## Computed surface energy and mean nearest-neighbour distance for films with (100) faces that contain copper

For 11 films with (100) faces that contain copper, the table gives the surface energy and mean nearest-neighbour distance as calculated with EAM in LAMMPS.

| crystal | crystal structure | film | surface energy (J/m²) | mean nearest-neighbour distance (Å) |
|---|---|---|---|---|
| CuAu(100) | Pmmn | 8.4 Å | 1.64 | 2.565 |
| TiCu2Mo(100) | Pmn2_1 | 4.4 Å | 1.43 | 2.554 |
| Co3NiCu2(100) | C2/m | 8.3 Å | 1.75 | 2.482 |
| Al2Cu(100) | I4/mcm | 12.2 Å | 1.31 | 2.512 |
| TiCu(100) | P4/nmm | 10.9 Å | 1.69 | 2.603 |
| CoNiCuMo(100) | I-4m2 | 5.4 Å | 1.80 | 2.504 |
| Ni2Cu(100) | I4/mmm | 6.2 Å | 3.01 | 2.489 |
| Ni2Cu3(100) | C2/m | 3.6 Å | 2.76 | 2.469 |
| Al4Cu3(100) | C2/m | 17.4 Å | 1.21 | 2.555 |
| Cu2Pt(100) | I4/mmm | 5.5 Å | 2.33 | 2.512 |
| NiCu2(100) | C2/m | 15.2 Å | 2.59 | 2.508 |

Crystals with a larger mean nearest-neighbour distance tend to have a lower surface energy. TiCu(100) runs against this tendency: its mean nearest-neighbour distance is larger than that of Al2Cu(100) (2.603 Å vs. 2.512 Å), but its surface energy is higher (1.69 J/m² vs. 1.31 J/m²). In the table, the highest surface energy belongs to Ni2Cu(100) (3.01 J/m²) and the lowest surface energy to Al4Cu3(100) (1.21 J/m²).